Computed volume per atom, effective electron mass and band gap of selected crystals of space group P-1

Here we collect calculated volume per atom, effective electron mass and band gap for 9 crystals of space group P-1. The calculations used r2SCAN and were run in the unnamed plane-wave code.

```
crystal,volume per atom (Å³),electron mass (mₑ),band gap (eV)
ZrGe2SnO8,10.00,0.34,3.37
ZrSiGeSnO8,10.35,0.38,3.17
NaLi3PbO4,11.06,0.40,1.93
ZrHf3O8,11.15,1.11,5.01
MgSn3O4,17.61,0.53,1.52
AlGa3As2P2,21.87,0.23,0.70
Al3GaAs2P2,22.25,0.26,0.65
CsKTl2O2,26.59,0.46,1.65
Na4Ag5P3,32.27,0.32,0.57
```

The band gap and the volume per atom tend to move in opposite directions here: a larger band gap usually comes with a smaller volume per atom. ZrHf3O8 and ZrSiGeSnO8 go against this trend. ZrHf3O8 has the larger band gap of the two (5.01 eV against 3.17 eV), yet its volume per atom (11.15 Å³) is larger than that of ZrSiGeSnO8 (10.35 Å³). The band gap is largest for ZrHf3O8 (5.01 eV) and smallest for Na4Ag5P3 (0.57 eV). The 3 crystals that contain zirconium have a mean band gap of 3.85 eV, compared with 1.17 eV for the others.